**Young's modulus, density and formation energy of crystals that contain germanium**

For 10 crystals that contain germanium I calculated the Young's modulus, density and formation energy with PET-OMAD-S, using UPET. The results are in the table.

```
crystal     structure  Young's modulus (GPa)  density (g/cm³)  formation energy (eV/atom)
SiGe5N8          R-3m                 441.02             6.19                       −0.32
La2AlPtGe2       Imm2                  92.70             7.83                       −0.93
Ge3P4           Fd-3m                  59.51             4.27                        0.20
ZrWGe            Ima2                 221.58            11.31                       −0.28
SiGe             P3m1                 113.97             3.93                        0.01
Si5Ge2Sn3         R3m                  57.65             4.37                        0.12
Ge9Sn            Imm2                  87.09             5.37                        0.02
Pt4Si3Ge       Pmc2_1                 163.05            12.81                       −0.68
SiGe3Sn2N8       R-3m                 342.37             6.60                       −0.22
Ge5Sn2Te7        C2/m                  69.48             6.54                       −0.14
```

The Young's modulus ranged from 57.65 GPa for Si5Ge2Sn3 up to 441.02 GPa for SiGe5N8. The Young's modulus and the formation energy tended to move in opposite directions: where the Young's modulus was higher, the formation energy was mostly lower. SiGe3Sn2N8 and La2AlPtGe2 did not fit this. The Young's modulus of SiGe3Sn2N8 was higher (342.37 GPa against 92.70 GPa), but its formation energy was higher, −0.22 eV/atom against −0.93 eV/atom. The 5 crystals that contain silicon had a mean Young's modulus of 223.61 GPa, against 106.07 GPa for the rest.